None of the numbers below were measured. The maximum atomic spin moment and band gap of these 8 single layers were calculated with LDA in PySCF. For the geometry, an earlier relaxation with PBEsol was used.

```
crystal,max. spin moment of an atom (μB),band gap (eV)
Mn2AsPTe6,2.5,0.000
TiCrBr6,3.4,0.000
YVS6,0.9,0.000
LaNdTe6,3.5,0.000
Mn2AsPS6,2.2,0.170
MnBi2S4,4.6,0.778
CrGaBr6,3.1,1.519
CrAlBr6,3.2,1.637
```

Sorting the crystals by maximum atomic spin moment does not bring any clear order to their band gaps.